### Results: bulk modulus, shear modulus, minimum direct gap and mean nearest-neighbour distance for crystals that contain sulfur

The table below lists the bulk modulus, shear modulus, minimum direct gap and mean nearest-neighbour distance of 11 crystals that contain sulfur, which I calculated with rVV10 in the unnamed plane-wave code.

| crystal | bulk modulus (GPa) | shear modulus (GPa) | minimum direct gap (eV) | mean nearest-neighbour distance (Å) |
|---|---|---|---|---|
| WMo3S8 (P-6m2) | 58 | 37 | 1.4 | 2.44 |
| ZrSn3S8 (P-3m1) | 37 | 22 | 1.4 | 2.61 |
| GeSnS2 (Pmc2_1) | 32 | 19 | 1.3 | 2.52 |
| ScSiS3 (P-31m) | 35 | 19 | 1.2 | 2.26 |
| SiGeS4 (I4_1/a) | 36 | 19 | 1.1 | 2.19 |
| HfSeS (Cm) | 37 | 24 | 0.8 | 2.61 |
| SnSeS (Cm) | 35 | 18 | 0.7 | 2.68 |
| Ga4Se3S (Cm) | 32 | 18 | 0.5 | 2.46 |
| TeH2C6S2I2 (P-1) | 15 | 6 | 0.5 | 1.53 |
| As3PS6 (Pm) | 28 | 13 | 0.5 | 2.31 |
| PbS (rock salt) | 55 | 31 | 0.4 | 3.02 |

On the whole, the shear modulus is higher where the bulk modulus is higher. SnSeS and GeSnS2 go against this. SnSeS has the higher bulk modulus of the two, 35 GPa compared with 32 GPa, but its shear modulus, 18 GPa, is lower than the 19 GPa of GeSnS2. I get the highest shear modulus for WMo3S8, at 37 GPa, and the lowest shear modulus for TeH2C6S2I2, at 6 GPa.